Using GPAW at the PBEsol level, we have calculated the maximum gap near the Fermi level and defect formation energy of 11 point defects in crystals that contain aluminium. The results are collected in the table below.

\begin{tabular}{lrrrr}
\hline
crystal & crystal structure & defect & max. gap near the Fermi level (eV) & defect formation energy (eV) \\
\hline
Y2AlN3 & R3 & Al vacancy (site 2 of 2), cell of 23 atoms & 2.71 & 7.6 \\
ScAl2InO6 & P-3m1 & O vacancy (site 1 of 3), cell of 29 atoms & 2.12 & 6.6 \\
AlN & wurtzite & Al interstitial, cell of 37 atoms & 1.84 & 9.8 \\
MgAlInO4 & R3m & O vacancy (next to 3 Al), cell of 27 atoms & 1.13 & 6.2 \\
Sc2AlInN4 & P3m1 & N vacancy (next to 1 Al and 3 Sc), cell of 31 atoms & 1.09 & 4.1 \\
GaAlAs2 & Cm & Al-on-Ga antisite (site 1 of 2), cell of 32 atoms & 0.97 & -0.3 \\
Al2AsP & P3m1 & H interstitial, cell of 49 atoms & 0.96 & 1.8 \\
AlInCu2O4 & P-3m1 & Al-on-In antisite, cell of 32 atoms & 0.89 & -4.1 \\
Al5SbAs3P & Cm & Al vacancy (next to 2 As and 2 P), cell of 29 atoms & 0.84 & 4.1 \\
Sc2AlN3 & P-3m1 & Al-on-Sc antisite, cell of 24 atoms & 0.56 & 1.9 \\
AlP & I-4m2 & P vacancy, −2\% biaxial strain in the (001) plane, cell of 31 atoms & 0.35 & 2.6 \\
\hline
\end{tabular}

- On the whole, the data show a positive tendency, with a higher defect formation energy mostly found alongside a larger maximum gap near the Fermi level.
- Comparing the Al-on-Ga antisite in GaAlAs2 with the Al vacancy in Al5SbAs3P illustrates a departure from the trend. With a maximum gap near the Fermi level of 0.97 eV against 0.84 eV, the Al-on-Ga antisite in GaAlAs2 might be expected to follow the pattern, yet its defect formation energy of −0.3 eV is lower than the 4.1 eV found for the Al vacancy in Al5SbAs3P.
- A second counter-example is provided by the Al-on-In antisite in AlInCu2O4 and the P vacancy in AlP, where the Al-on-In antisite in AlInCu2O4 has the larger maximum gap near the Fermi level (0.89 eV and 0.35 eV, respectively) but its defect formation energy is lower (−4.1 eV and 2.6 eV, respectively).
- The mean defect formation energy is 5.8 eV for the 4 crystals that contain nitrogen and 2.4 eV for all others.